## Density and volume per atom for crystals of two elements, as calculated

For 13 crystals of two elements, the table gives the density and volume per atom. These are calculated values, obtained with PBE in the unnamed code. We include the mean atomic mass for reference. It comes from the chemical formula, not from the calculations.

| crystal | structure | density (g/cm³) | volume per atom (Å³) | mean atomic mass (u) |
|---|---|---|---|---|
| TaN | P4/mmm | 11.9 | 13.57 | 97.5 |
| TiTe2 | fluorite | 6.2 | 27.20 | 101.0 |
| Ga2S | antifluorite | 3.8 | 25.13 | 57.2 |
| GaW | P6_3/mmc | 10.1 | 20.75 | 126.8 |
| Cs2Ta | cubic Laves | 6.3 | 39.19 | 148.9 |
| Lu4Se | Pm-3m | 8.7 | 29.85 | 155.8 |
| TaBi | rock salt | 13.0 | 24.85 | 195.0 |
| TiC2 | Cmcm | 4.9 | 8.18 | 24.0 |
| HF | P4/nmm | 1.7 | 9.63 | 10.0 |
| GeSn5 | P4/mmm | 7.0 | 26.43 | 111.0 |
| InO2 | F-43m | 6.6 | 12.39 | 48.9 |
| MoTe2 | Fm-3m | 7.9 | 24.59 | 117.0 |
| AlH | C2/m | 2.1 | 11.15 | 14.0 |

The volume per atom is largest for Cs2Ta, at 39.19 Å³, and smallest for TiC2, at 8.18 Å³. As a rule of thumb, a higher mean atomic mass goes with a larger volume per atom in this table, with some exceptions. GaW and TiTe2 go against the tendency. Although the mean atomic mass of GaW is higher (126.8 u versus 101.0 u), its volume per atom is smaller than that of TiTe2 (20.75 Å³ versus 27.20 Å³). Compare also TaBi with Cs2Ta: with 195.0 u against 148.9 u, the mean atomic mass of TaBi is higher, and still the volume per atom of TaBi is smaller, at 24.85 Å³ against 39.19 Å³ for Cs2Ta.